The table lists the densities of 10 crystals that contain antimony, calculated with PBEsol+D3(BJ) in SIESTA 5.4.2. The mean atomic mass in the table was obtained from the chemical formula and was not a result of the calculations.

```
crystal	mean atomic mass (u)	density (g/cm³)
Al5Sb2As3 (Cm)	60.3	4.01
AlInSbP (Pmm2)	73.6	4.62
SrMg2Sb2 (P-3m1)	76.0	4.41
GaIn4Sb2P3 (Cm)	86.5	5.30
SbAs3 (Pm)	86.6	6.38
In4SbAs2P (Amm2)	95.2	5.52
GaSb (wurtzite)	95.7	5.66
AlIn4Sb5 (Imm2)	109.5	5.54
InSb (zinc blende)	118.3	5.78
Bi2Sb2Te5S (P1)	133.2	7.27
```

A tendency was seen for the mean atomic mass to be higher in crystals with a higher density. Compared with AlIn4Sb5, SbAs3 had a higher density (6.38 g/cm³ against 5.54 g/cm³) but a lower mean atomic mass (86.6 u against 109.5 u), contrary to the trend. The volume per atom of AlIn4Sb5 is 32.8 Å³, against 22.5 Å³ for SbAs3. This larger volume makes AlIn4Sb5 the less dense crystal even though its atoms are heavier.